A table of calculated maximum atomic spin moment and gap between filled and empty levels for point defects in crystals that contain silicon

For 10 point defects in crystals that contain silicon, the maximum atomic spin moment and gap between filled and empty levels were computed at the PBE level with GPAW. The values are given in the table. Structural relaxation had been performed beforehand with r2SCAN.

| crystal | crystal structure | defect | max. spin moment of an atom (μB) | gap between filled and empty levels (eV) |
|---|---|---|---|---|
| Hf2SiGeO8 | I-4 | Ta-doped, cell of 24 atoms | 0.711 | 0.749 |
| SiO2 | C2 | 12.5% N | 0.285 | 0.597 |
| Si2GeN4 | Pm | Sb-doped, cell of 28 atoms | 0.170 | 0.250 |
| Si2GeO6 | C2 | Ge vacancy, cell of 35 atoms | 0.546 | 0.239 |
| SiGeO4 | C2 | 12.5% Al | 0.148 | 0.043 |
| Si5SnC6 | C2 | C interstitial, cell of 37 atoms | 0.260 | 0.000 |
| Si3Ge3N8 | R3 | Ga-doped, cell of 28 atoms | 0.058 | 0.000 |
| SiC | zinc blende | Si vacancy, cell of 31 atoms | 0.139 | 0.000 |
| Si4SnC5 | P3m1 | Bi-doped, cell of 40 atoms | 0.152 | 0.000 |
| Si5GeN8 | Pm | 20% Ga | 0.167 | 0.000 |

Averaged over the 4 crystals that contain oxygen, the gap between filled and empty levels was 0.407 eV. The remaining crystals averaged 0.042 eV. The data showed a general tendency for the gap between filled and empty levels to be larger where the maximum atomic spin moment was larger. The tendency did not hold for the C interstitial in Si5SnC6 compared with SiGeO4 with 12.5% Al: with a larger maximum atomic spin moment (0.260 μB against 0.148 μB), the C interstitial in Si5SnC6 had a smaller gap between filled and empty levels, 0.000 eV against 0.043 eV.